Calculated density and mean nearest-neighbour distance for crystals of space group Pm

In this section we compare 13 crystals of space group Pm. With r2SCAN in the unnamed plane-wave code, we calculate their density and mean nearest-neighbour distance, which the table lists. We obtain the mean atomic mass from the formula, not from the calculations.

| crystal | mean atomic mass (u) | density (g/cm³) | mean nearest-neighbour distance (Å) |
|---|---|---|---|
| Si4Ge3Pb4C5 | 76.2 | 6.894 | 2.10 |
| In3Cu2Ag5 | 101.1 | 9.088 | 2.73 |
| Hf2Ta3NbC6 | 88.7 | 12.762 | 2.24 |
| ZrMoO5 | 38.2 | 4.670 | 1.88 |
| CoIr3Si4 | 93.5 | 11.549 | 2.35 |
| Ni2CuAg3Sn2 | 92.7 | 9.776 | 2.68 |
| Si2Ge3SnN8 | 36.1 | 4.850 | 1.79 |
| SiGe4Sn2Pb | 95.4 | 5.762 | 2.55 |
| Al3SbAs2 | 58.8 | 3.913 | 2.49 |
| Sr2AlGaSi2H2 | 41.3 | 3.619 | 2.10 |
| Al6In2As5N3 | 50.5 | 4.572 | 2.13 |
| Li2Sb2SeS3 | 54.1 | 3.937 | 2.51 |
| Zr2HfNbW4Si8 | 88.4 | 9.497 | 2.55 |

As a rule, the table shows a higher mean atomic mass for crystals whose mean nearest-neighbour distance is larger. Li2Sb2SeS3 does not follow this trend. Its mean nearest-neighbour distance is larger than that of Hf2Ta3NbC6 (2.51 Å against 2.24 Å), but its mean atomic mass is lower (54.1 u against 88.7 u). At 2.73 Å, the mean nearest-neighbour distance of In3Cu2Ag5 is the largest mean nearest-neighbour distance in the table. The smallest mean nearest-neighbour distance belongs to Si2Ge3SnN8, with 1.79 Å.